Films that contain cobalt, maximum atomic spin moment, work function and density of states near the Fermi level

For 6 films that contain cobalt, maximum atomic spin moment, work function and density of states near the Fermi level were calculated with rVV10 in VASP, and the table gives the results. Before these calculations, all structures had been relaxed with PBE.

```
crystal	crystal structure	film	max. spin moment of an atom (μB)	work function (eV)	DOS within 0.2 eV of the Fermi level (states/eV per atom)
AlFeCo2(110)	P4/mmm	8.1 Å	2.81	4.95	0.626
Fe3Co(010)	–	8 Å, Co at the surface	2.70	5.07	0.961
Fe6CoPd(010)	–	8 Å, Pd at the surface	2.72	5.12	1.005
CoCu2(0001)	–	13 Å, Cu at the surface	1.59	5.13	0.842
CoCuAu(0001)	–	13 Å, Au at the surface	1.67	5.30	0.912
CoPt(110)	P4/mmm	7.6 Å	2.00	5.33	1.525
```

CoPt(110) has the largest work function in the table, 5.33 eV. The smallest belongs to AlFeCo2(110), with 4.95 eV. Work function and maximum atomic spin moment tend to move in opposite directions in this table. An exception is CoPt(110). Its work function, 5.33 eV, is larger than that of CoCu2(0001), 5.13 eV, but its maximum atomic spin moment, 2.00 μB, is larger than the 1.59 μB of CoCu2(0001).